The gap between filled and empty levels and maximum atomic spin moment given here for 9 point defects in crystals that contain barium are computed values. They come from HSE06@PBE calculations carried out with GPAW. Before these calculations, all structures had been relaxed with PBE.

```
crystal    crystal structure                                            defect  gap between filled and empty levels (eV)  max. spin moment of an atom (μB)
BaPdF4                I4/mcm                  H interstitial, cell of 25 atoms                                     2.507                              0.82
BaCaW2O8                 I-4                        Cl-doped, cell of 24 atoms                                     2.181                              0.64
Ba2LaTaO6                R-3                                           8.33% N                                     1.757                              0.26
BaZrO3                  Cmmm  8.33% N, +0.8% biaxial strain in the (110) plane                                     1.404                              0.24
Ba2SnS4               P2_1/c                        As-doped, cell of 28 atoms                                     1.343                              0.26
Ba2I2O                  Ibam                                          12.5% Te                                     1.277                              0.29
BaIF                  P4/nmm                        Te-doped, cell of 24 atoms                                     1.121                              0.33
BaS2                    C2/c                                          6.25% As                                     0.854                              0.23
BaCaF4                  R-3m                        Lu-doped, cell of 24 atoms                                     0.652                              0.03
```

There is a tendency for gap between filled and empty levels and maximum atomic spin moment to move in the same direction. Crystals with a larger gap between filled and empty levels mostly show a larger maximum atomic spin moment. An example against the trend is BaZrO3 with 8.33% N. Its gap between filled and empty levels of 1.404 eV exceeds the 1.121 eV of Te-doped BaIF. Its maximum atomic spin moment of 0.24 μB is nonetheless smaller than that of Te-doped BaIF, which is 0.33 μB. The gap between filled and empty levels of the H interstitial in BaPdF4 is the largest in this set, at 2.507 eV. At the other end, Lu-doped BaCaF4 has a gap between filled and empty levels of 0.652 eV.